Table of band gap, density and volume per atom for crystals that contain selenium

This entry collects the band gap, density and volume per atom of 18 crystals that contain selenium. The values are results of LDA calculations performed with CP2K 2026.2. The column of mean atomic mass is derived from the chemical formulae rather than from the calculations.

| crystal | structure | mean atomic mass (u) | band gap (eV) | density (g/cm³) | volume per atom (Å³) |
|---|---|---|---|---|---|
| Bi4Te3Se3 | Cm | 145.6 | 0.000 | 8.1 | 29.7 |
| Hg4Te3Se | P-43m | 158.0 | 0.000 | 8.1 | 32.4 |
| Zn4TeSeS2 | Pm | 66.5 | 0.895 | 5.1 | 21.5 |
| AlGa2In3Se3S3 | Cm | 70.3 | 0.628 | 4.8 | 24.3 |
| Hg3Se2S | P3m1 | 132.0 | 0.000 | 8.1 | 27.0 |
| Mg4Te3Se | P-4m2 | 69.9 | 2.009 | 3.7 | 31.1 |
| InSe | C2/m | 96.9 | 0.415 | 6.5 | 24.9 |
| Cd5PbSe3S3 | Cm | 91.9 | 0.625 | 5.7 | 27.0 |
| Ca2SeO | P4/mmm | 43.8 | 1.845 | 3.7 | 19.6 |
| InSbTe2Se | P2_1/m | 114.2 | 0.000 | 6.6 | 28.8 |
| ZrTiSe4 | P2/m | 75.8 | 0.000 | 5.8 | 21.9 |
| Cd4Te3Se | Cm | 113.9 | 0.369 | 5.9 | 32.0 |
| Ge4Sn2Te3Se3 | Cm | 95.6 | 0.200 | 6.2 | 25.5 |
| CsKSe | half-Heusler | 83.7 | 1.808 | 3.4 | 41.0 |
| Ti2SeS3 | Cm | 45.1 | 0.000 | 4.1 | 18.2 |
| Mg5ZnSe6 | R3 | 55.1 | 2.114 | 3.6 | 25.2 |
| MnCoSe | half-Heusler | 64.3 | 0.000 | 7.8 | 13.8 |
| In8Se7S | P3m1 | 94.0 | 0.215 | 5.6 | 27.8 |

As a rule, the band gap and the density move in opposite directions in this table, although individual crystals may depart from this. The tendency does not hold for InSe and Ti2SeS3. With a band gap of 0.415 eV, InSe lies above Ti2SeS3 at 0.000 eV, yet the density of InSe is higher, with 6.5 g/cm³ against 4.1 g/cm³.